Calculated maximum atomic spin moment and density of states near the Fermi level for films with (0001) faces

For each of 8 films with (0001) faces, the table gives the maximum atomic spin moment and density of states near the Fermi level as calculated with WC in FLEUR. The crystal structures used here had been relaxed beforehand with PBE.

| crystal | crystal structure | film | max. spin moment of an atom (μB) | DOS within 0.2 eV of the Fermi level (states/eV per atom) |
|---|---|---|---|---|
| Sm(0001) | R-3m | 6.1 Å | 5.93 | 8.13 |
| Fe3Ni2(0001) | – | 8 Å, Fe at the surface | 3.03 | 1.35 |
| Fe2Ni2Ru(0001) | – | 8 Å, Ru at the surface | 2.72 | 1.19 |
| Fe2Ni2W(0001) | – | 8 Å, W at the surface | 2.40 | 1.11 |
| Co(0001) | hcp | 18.1 Å | 1.75 | 0.90 |
| CoCu2(0001) | P-3m1 | 19.0 Å | 1.63 | 0.86 |
| TiAg2(0001) | – | 14 Å, Ti at the surface | 0.61 | 0.89 |
| Cr2CN(0001) | P-3m1 | 8.1 Å | 0.00 | 0.69 |

- Where the density of states near the Fermi level is higher, the maximum atomic spin moment is mostly larger too.
- TiAg2(0001) does not follow this: its density of states near the Fermi level is higher than that of CoCu2(0001) (0.89 states/eV per atom against 0.86 states/eV per atom), yet its maximum atomic spin moment is smaller (0.61 μB against 1.63 μB).
- The maximum atomic spin moment is largest for Sm(0001) (5.93 μB) and smallest for Cr2CN(0001) (0.00 μB).